Here you will find 10 crystals of space group R-3m that contain copper, each with its elastic constant C12 and Young's modulus as calculated in UPET 0.3.1 at the PET-OMat-S level.

| crystal | C12 (GPa) | Young's modulus (GPa) |
|---|---|---|
| Fe6CuSn4 | 72 | 57.0 |
| CrCuS2 | 36 | 60.8 |
| MnIn2FeCu4 | 87 | 68.4 |
| In2FeCu4W | 102 | 83.6 |
| LaCu2Si | 63 | 96.5 |
| CoCuSi4 | 114 | 104.0 |
| FeCu | 117 | 113.2 |
| Ti3Co4Cu | 136 | 121.9 |
| CoCu3 | 119 | 156.3 |
| Ni2Cu5 | 115 | 170.4 |

As a rule, the elastic constant C12 and the Young's modulus go up together here, though not in every case. It does not hold for MnIn2FeCu4 and LaCu2Si. Here the crystal with the higher elastic constant C12, MnIn2FeCu4 (87 GPa against 63 GPa), is also the one whose Young's modulus is lower (68.4 GPa against 96.5 GPa). Take FeCu and Ni2Cu5: their elastic constant C12 hardly differs (117 GPa versus 115 GPa), yet their Young's modulus is 113.2 GPa and 170.4 GPa. On average, the elastic constant C12 comes to 123 GPa for the 3 crystals that contain cobalt and to 85 GPa for the remaining ones. Looking at the elastic constant C12, CrCuS2 is at the low end of the table with 36 GPa and Ti3Co4Cu at the high end with 136 GPa.